For this report, 14 crystals of space group P4/mmm were studied. Their band gaps, as calculated with HSEsol in VASP, are shown in the table. For the relaxation of the crystal structures, r2SCAN was used, a different method from the one behind these values. The mean atomic mass in the table is not a result of the calculations. It follows directly from the formula of each crystal.

| crystal | mean atomic mass (u) | band gap (eV) |
|---|---|---|
| Hg2TeS | 140.2 | 0.000 |
| Zn2TeSe | 84.3 | 0.000 |
| AgInTe2 | 119.5 | 0.000 |
| Pb2SeS | 131.4 | 0.692 |
| TiAl2PbO6 | 40.5 | 1.203 |
| Mn2TeSe | 79.1 | 1.305 |
| Ba2TiPbO6 | 62.6 | 1.971 |
| ZrHfSn2O6 | 60.3 | 2.623 |
| ZrAl2PbO6 | 44.8 | 2.823 |
| Ti2SnPb3O9 | 65.3 | 2.899 |
| HfAl2PbO6 | 53.6 | 3.198 |
| NaSn2BiO6 | 56.5 | 3.433 |
| Ba2ZrHfO6 | 64.0 | 4.729 |
| NaLaSi2O6 | 31.4 | 4.932 |

The series TiAl2PbO6 1.203 eV, ZrAl2PbO6 2.823 eV, HfAl2PbO6 3.198 eV changes only one element, which moves down a group of the periodic table. The band gap increases at each step. In most cases, a crystal with a larger band gap has a lower mean atomic mass. An exception is Ba2ZrHfO6: its band gap is larger than that of TiAl2PbO6 (4.729 eV against 1.203 eV), yet its mean atomic mass is higher (64.0 u against 40.5 u).

It should be kept in mind that these calculations cannot tell whether every one of these crystals can be made. Some of them exist only on paper.